### Outward shift of the neighbours, maximum shift of a host atom, defect formation energy and maximum gap near the Fermi level for point defects in crystals that contain iodine

Calculated values (r2SCAN+D3(BJ), VASP) of the outward shift of the neighbours, maximum shift of a host atom, defect formation energy and maximum gap near the Fermi level are tabulated for 9 point defects in crystals that contain iodine.

```
crystal	crystal structure	defect	mean outward shift of neighbours (Å)	max. shift of a host atom (Å)	defect formation energy (eV)	max. gap near the Fermi level (eV)
Mg3ICl5	P31m	Mg-on-Cl antisite (site 1 of 2), cell of 27 atoms	-0.4	0.56	5.951	1.941
BiI	C2/m	I vacancy (site 1 of 2), cell of 23 atoms	-0.2	0.32	1.334	0.406
SbSeI	Pnma	Se vacancy, cell of 23 atoms	-0.2	0.54	1.469	1.593
SbSI	Pnma	S vacancy, cell of 23 atoms	-0.1	0.48	1.589	1.728
BiSeI	Pnma	I vacancy, cell of 23 atoms	-0.1	0.19	2.457	1.272
Cd2I3Cl	R-3m	Cl-on-I antisite, cell of 24 atoms	0.0	0.13	-0.588	2.457
BiTeI	P3m1	Bi vacancy, cell of 26 atoms	0.0	0.06	3.441	1.131
BiSI	Pnma	Bi-on-S antisite, cell of 24 atoms	0.1	0.29	2.114	0.864
ZrIN	R-3m	Zr vacancy, cell of 23 atoms	0.2	0.21	10.467	1.093
```

- The maximum shift of a host atom ranges from 0.06 Å for the Bi vacancy in BiTeI to 0.56 Å for the Mg-on-Cl antisite in Mg3ICl5.
- Where the maximum shift of a host atom is larger, the outward shift of the neighbours is mostly smaller.
- The Zr vacancy in ZrIN and the Bi vacancy in BiTeI run against this. The Zr vacancy in ZrIN has the larger maximum shift of a host atom (0.21 Å against 0.06 Å), but its outward shift of the neighbours, 0.2 Å, is larger than the 0.0 Å of the Bi vacancy in BiTeI.
- Mean maximum shift of a host atom: 0.21 Å for the 4 crystals that contain bismuth, 0.38 Å for all others.

Defect energies are given for neutral defects, with atoms exchanged with the pure elements.